### Table of effective electron mass, band gap and density for crystals that contain sulfur

The following table holds results for 9 crystals that contain sulfur, namely their effective electron mass, band gap and density. These were computed with TPSS in VASP.

| crystal | electron mass (mₑ) | band gap (eV) | density (g/cm³) |
|---|---|---|---|
| ZnSO4 (I-4) | 0.6 | 4.9 | 2.78 |
| Mg3CdSe2S2 (Pm) | 0.2 | 2.2 | 3.31 |
| GaInS3 (Cc) | 0.3 | 1.6 | 3.64 |
| Zn2CdS3 (P3m1) | 0.2 | 1.6 | 4.32 |
| CdS (zinc blende) | 0.1 | 1.2 | 4.59 |
| HfS2 (Pca2_1) | 0.9 | 1.2 | 6.82 |
| Mg4Ta2S9 (P-3c1) | 0.5 | 1.2 | 4.10 |
| Mg2HgSeS2 (P3m1) | 0.1 | 0.8 | 4.27 |
| MgCd2Se2S (P3m1) | 0.2 | 0.4 | 5.64 |

As a general tendency, the density and the band gap move in opposite directions: crystals whose density is higher usually have a smaller band gap. This does not hold for Zn2CdS3 and Mg4Ta2S9. Although Zn2CdS3 has the higher density of the two (4.32 g/cm³ against 4.10 g/cm³), its band gap is larger, at 1.6 eV against 1.2 eV. CdS and Mg2HgSeS2 also depart from the tendency: the density is higher for CdS (4.59 g/cm³) than for Mg2HgSeS2 (4.27 g/cm³), whereas the band gap is larger for CdS (1.2 eV) than for Mg2HgSeS2 (0.8 eV). The highest density in the table belongs to HfS2 (6.82 g/cm³), and the lowest to ZnSO4 (2.78 g/cm³).